**Calculated maximum gap near the Fermi level and distance to the site's neighbours of germanium-doped crystals**

Here I collect 16 germanium-doped crystals together with their maximum gap near the Fermi level and distance to the site's neighbours. All values come from my own PBE calculations in Quantum ESPRESSO.

```
crystal    crystal structure                      defect  max. gap near the Fermi level (eV)  mean distance to neighbours (Å)
CsAlH4                  Pnma  Ge-doped, cell of 24 atoms                                 3.1                           1.6587
ZrHfSi2O8              I-4m2  Ge-doped, cell of 36 atoms                                 4.7                           1.7465
SiO2                   I-42d  Ge-doped, cell of 24 atoms                                 5.3                           1.7503
Na2ScPCO7             P2_1/m  Ge-doped, cell of 48 atoms                                 4.5                           1.7675
Y2Si3N4O3            P-42_1m  Ge-doped, cell of 48 atoms                                 2.8                           1.8463
ZnAlInO4                 R3m  Ge-doped, cell of 28 atoms                                 1.4                           1.9204
TiO2                P4_2/mnm  Ge-doped, cell of 24 atoms                                 1.8                           1.9344
AlGa5N6                   R3  Ge-doped, cell of 24 atoms                                 1.8                           1.9389
AlN                 P6_3/mmc  Ge-doped, cell of 32 atoms                                 1.7                           2.0730
ScInO3                   R32  Ge-doped, cell of 40 atoms                                 2.0                           2.1822
HfSi2SnO8              I-4m2  Ge-doped, cell of 48 atoms                                 2.1                           2.1945
AlP                 wurtzite  Ge-doped, cell of 36 atoms                                 1.6                           2.4639
ScAlCl6                  R-3  Ge-doped, cell of 32 atoms                                 1.5                           2.4805
Al5As4P                  R3m  Ge-doped, cell of 40 atoms                                 1.2                           2.4910
ScNiSb          half-Heusler  Ge-doped, cell of 24 atoms                                 0.3                           2.6000
BaCd2P2                P-3m1  Ge-doped, cell of 30 atoms                                 0.4                           2.7390
```

I find the largest maximum gap near the Fermi level for Ge-doped SiO2, at 5.3 eV, and the smallest for Ge-doped ScNiSb, at 0.3 eV. Where the distance to the site's neighbours is larger, the maximum gap near the Fermi level is mostly smaller. Not every pair fits. For Ge-doped HfSi2SnO8 and Ge-doped ZnAlInO4 the distance to the site's neighbours is 2.1945 Å and 1.9204 Å, the maximum gap near the Fermi level 2.1 eV and 1.4 eV, so Ge-doped HfSi2SnO8 has the larger maximum gap near the Fermi level in spite of its larger distance to the site's neighbours.